For 10 point defects in crystals that contain zinc I calculated the substitution energy and maximum gap near the Fermi level with r2SCAN+rVV10 in the unnamed plane-wave code. The results are in the table that follows.

```
crystal     crystal structure                      defect  substitution energy (eV)  max. gap near the Fermi level (eV)
Mg2Zn5O7                  R3m   Y-doped, cell of 42 atoms                    −0.193                                 1.0
ZnS               zinc blende  Mn-doped, cell of 32 atoms                    −0.186                                 2.4
ZnTe              zinc blende  Mn-doped, cell of 32 atoms                     0.011                                 1.7
Zn2GeSnAs4                I-4  Pb-doped, cell of 40 atoms                     0.655                                 0.4
ZnCd2Te3                 Imm2  In-doped, cell of 30 atoms                     1.106                                 1.0
InGaZnO4                  R3m  Fe-doped, cell of 49 atoms                     1.307                                 1.3
Cu2ZnSnS4                 I-4   P-doped, cell of 32 atoms                     3.750                                 0.2
ZnO               zinc blende  Pd-doped, cell of 32 atoms                     4.571                                 0.8
ZnAl2O4                spinel  Ni-doped, cell of 56 atoms                     5.960                                 1.8
TiZnO3                    R3c  Bi-doped, cell of 40 atoms                     7.840                                 1.4
```

Knowing the maximum gap near the Fermi level of a crystal in this set tells me little about its substitution energy. The maximum gap near the Fermi level ranges from 0.2 eV for P-doped Cu2ZnSnS4 to 2.4 eV for Mn-doped ZnS.

Defect energies are given for neutral defects, with atoms exchanged with the pure elements.